## Substitution energy and distance to the site's neighbours of point defects in crystals that contain tungsten

For 14 point defects in crystals that contain tungsten, we calculated substitution energy and distance to the site's neighbours with rev-vdW-DF2 in VASP. The results are in the table.

```
crystal    crystal structure                                                                defect  substitution energy (eV)  mean distance to neighbours (Å)
NbWTe2Se2               P3m1                                             V-doped, cell of 24 atoms                      -0.6                           2.6124
WMoTe2Se2               P3m1                                             S-doped, cell of 24 atoms                      -0.4                           2.4292
WMo3Te8                   Pm                                            Sb-doped, cell of 24 atoms                       0.7                           2.7614
ReW2MoSe8               Pmm2                                            Cl-doped, cell of 24 atoms                       0.7                           2.5008
WSe2                P6_3/mmc                                            Cl-doped, cell of 24 atoms                       0.8                           2.5138
W3MoSe4S4               Pmm2                                            Te-doped, cell of 24 atoms                       1.0                           2.7096
WMoTe2S2                P3m1                                            Br-doped, cell of 24 atoms                       1.0                           2.6338
W2Te3Se                 P3m1                                            Sb-doped, cell of 24 atoms                       1.1                           2.7863
NbWTeS3                 P3m1  Sb-doped, +0.8% biaxial strain in the (0001) plane, cell of 24 atoms                       1.1                           2.8258
W2SeS3                  P3m1                                             P-doped, cell of 24 atoms                       1.2                           2.4135
WTeS                   P-6m2                                            As-doped, cell of 24 atoms                       1.5                           2.5793
NbWTeSe3                P3m1    Sb-doped, −1% biaxial strain in the (0001) plane, cell of 24 atoms                       1.9                           2.7710
WMoTeS3                 P3m1                                            In-doped, cell of 24 atoms                       4.3                           2.5834
NbW2MoS8                Pmm2                                            Bi-doped, cell of 24 atoms                       5.5                           2.6535
```

In this set, the substitution energy does not follow the distance to the site's neighbours in any clear way.